## Longitudinal speed of sound, transverse speed of sound and density for a set of crystals that contain arsenic

Listed are 10 crystals that contain arsenic together with their longitudinal speed of sound, transverse speed of sound and density. The numbers come from calculations with GFN1-xTB, run in tblite.

| crystal | longitudinal speed of sound (km/s) | transverse speed of sound (km/s) | density (g/cm³) |
|---|---|---|---|
| B5As2P3 (C2) | 9.2 | 5.77 | 4.0 |
| B6As5N (P31m) | 8.4 | 5.30 | 5.4 |
| Al5AsP4 (Imm2) | 6.8 | 3.76 | 2.6 |
| Al5InAsP5 (R3) | 6.1 | 3.28 | 3.0 |
| Al2Ga4SbAs2P3 (Cm) | 5.1 | 2.78 | 4.1 |
| Ga7As3P4 (R3m) | 5.1 | 2.86 | 4.3 |
| GaAl3As4 (Pmm2) | 4.9 | 2.59 | 4.2 |
| In5As2P3 (Imm2) | 4.2 | 2.03 | 5.0 |
| Ga3InAs4 (P3m1) | 4.2 | 2.18 | 5.3 |
| In4As3P (Cmm2) | 3.8 | 1.69 | 5.4 |

As a rough rule in this set, the higher the longitudinal speed of sound, the higher the transverse speed of sound, with some pairs breaking the pattern. Of all entries, B5As2P3 has the highest transverse speed of sound (5.77 km/s) and In4As3P has the lowest transverse speed of sound (1.69 km/s).